**Calculated lattice parameter a and density of crystals of space group P-6 that contain germanium**

This table summarises the lattice parameter a and density of 6 crystals of space group P-6 that contain germanium. Each value comes from a PBE calculation run in Quantum ESPRESSO.

| crystal | a (Å) | density (g/cm³) |
|---|---|---|
| ZrPd12Si3Ge2 | 6.925 | 9.64 |
| Ti3Co3SiGe2 | 6.111 | 6.74 |
| Ni3Ir3Si2Ge | 6.005 | 12.71 |
| Zr2Pd12Si3Ge | 7.320 | 9.65 |
| Si3Ge3N8 | 7.891 | 4.23 |
| Ge3Sn3N8 | 8.507 | 5.55 |

At 8.507 Å, the lattice parameter a of Ge3Sn3N8 is the largest in the set. At the other end, Ni3Ir3Si2Ge has a lattice parameter a of 6.005 Å. On the whole, the density tends to fall as the lattice parameter a rises. For Zr2Pd12Si3Ge and Ti3Co3SiGe2 the pattern is reversed: Zr2Pd12Si3Ge has the larger lattice parameter a (7.320 Å vs 6.111 Å) but the higher density (9.65 g/cm³ vs 6.74 g/cm³). The densities here are likely to be slightly too low, since PBE usually gives volumes a little larger than measured.